The change in volume per atom, distance to the site's neighbours and maximum gap near the Fermi level of point defects in crystals that contain boron

This table covers 6 point defects in crystals that contain boron. For each, the change in volume per atom, distance to the site's neighbours and maximum gap near the Fermi level were computed with PBE+D3(BJ). VASP was used.

```
crystal   crystal structure                                           defect  change in volume (%)  mean distance to neighbours (Å)  max. gap near the Fermi level (eV)
ScB3N4                 Imm2                                         8.33% Si                 -0.91                           1.6941                                0.35
GaB3P2N2                 Cm                        S-doped, cell of 32 atoms                  0.07                           1.9021                                0.46
AlBPN                 P-6m2                       Ga-doped, cell of 36 atoms                  0.59                           1.8705                                0.58
B3PN2                   R32                        O-doped, cell of 36 atoms                 -0.40                           1.4744                                1.36
AlBN2                    Cm                                         16.7% Zn                  5.70                           1.9496                                3.02
BN                    I-4m2  6.25% Si, −2% biaxial strain in the (001) plane                  2.24                           1.6895                                3.75
```

The maximum gap near the Fermi level and the change in volume per atom tend to rise together. A larger maximum gap near the Fermi level is mostly found with a larger change in volume per atom. One exception is O-doped B3PN2 compared with S-doped GaB3P2N2: O-doped B3PN2 has the larger maximum gap near the Fermi level of the two (1.36 eV against 0.46 eV), yet its change in volume per atom is smaller (-0.40 % against 0.07 %).

At the top of the range in change in volume per atom stands AlBN2 with 16.7% Zn, with 5.70 %. At the bottom stands ScB3N4 with 8.33% Si, with -0.91 %. Of these crystals, 3 contain phosphorus. Their mean change in volume per atom is 0.09 %. For the others, it is 2.34 %.